For 10 crystals that contain niobium we have calculated the mean nearest-neighbour distance and formation energy with r2SCAN, using the unnamed code, and the results are collected in the following table.

```
crystal    structure  mean nearest-neighbour distance (Å)  formation energy (eV/atom)
Ti3NbO8         P2/m                                 1.97                       -3.19
LaNbO4          C2/m                                 1.99                       -3.27
TiNbMo2N4       P3m1                                 2.15                       -0.95
TiNb3C2N2      P-6m2                                 2.18                       -1.08
ZrNb5N6        P-6m2                                 2.21                       -1.39
TaNbC2          Imma                                 2.23                       -0.72
TaNb2C3         P2/m                                 2.23                       -0.71
NbAl5Ni4      P4/mmm                                 2.51                       -0.63
TaNbW2Se8         Pm                                 2.52                       -0.47
Nb8Ru         I4/mmm                                 2.80                       -0.13
```

The table suggests that the formation energy generally follows the mean nearest-neighbour distance: crystals whose mean nearest-neighbour distance is larger mostly have a formation energy that is higher too. ZrNb5N6 is one case that doesn't fit. Its mean nearest-neighbour distance of 2.21 Å is larger than the 2.15 Å of TiNbMo2N4. Its formation energy of -1.39 eV/atom is lower than the -0.95 eV/atom of TiNbMo2N4. In the table, Nb8Ru has the highest formation energy and LaNbO4 the lowest, with values of -0.13 eV/atom and -3.27 eV/atom respectively.